For 8 point defects in crystals that contain zirconium, the maximum shift of a host atom, defect formation energy and outward shift of the neighbours were calculated with SevenNet-0 in SevenNet and are given in the table.

```
crystal     crystal structure                                                                      defect  max. shift of a host atom (Å)  defect formation energy (eV)  mean outward shift of neighbours (Å)
Ba2ZrSnO6               Fm-3m                                                 O vacancy, cell of 39 atoms                          0.268                         4.536                                   0.0
ZrHfO4                  P-4m2  Hf-on-Zr antisite, +1% biaxial strain in the (001) plane, cell of 24 atoms                          0.034                        −0.620                                   0.0
ZrSi2                    Cmcm                        Si vacancy (next to 4 Si and 4 Zr), cell of 53 atoms                          0.104                         1.601                                   0.0
ZrTiN2                   R-3m                                         Zr-on-Ti antisite, cell of 28 atoms                          0.051                         0.174                                   0.0
ZrTiCoSi2               I-4m2                                         Si-on-Ti antisite, cell of 25 atoms                          0.119                         1.166                                  −0.1
ZrCoSb           half-Heusler                                         Co-on-Sb antisite, cell of 24 atoms                          0.241                         1.971                                   0.0
ZrHf3O8                 I-42m                         O vacancy (next to 1 Hf and 1 Zr), cell of 23 atoms                          0.240                         6.505                                  −0.1
Zr2HfTiSi4                 Pm                                                Hf vacancy, cell of 31 atoms                          0.065                         2.995                                   0.0
```

The O vacancy in Ba2ZrSnO6 has the largest maximum shift of a host atom in the set, 0.268 Å, while the Hf-on-Zr antisite in ZrHfO4 has the smallest maximum shift of a host atom, 0.034 Å. Crystals with a larger maximum shift of a host atom tend to have a higher defect formation energy. The Si-on-Ti antisite in ZrTiCoSi2 and the Hf vacancy in Zr2HfTiSi4 are one exception to this tendency: the Si-on-Ti antisite in ZrTiCoSi2 has the larger maximum shift of a host atom (0.119 Å against 0.065 Å), yet its defect formation energy is lower (1.166 eV against 2.995 eV).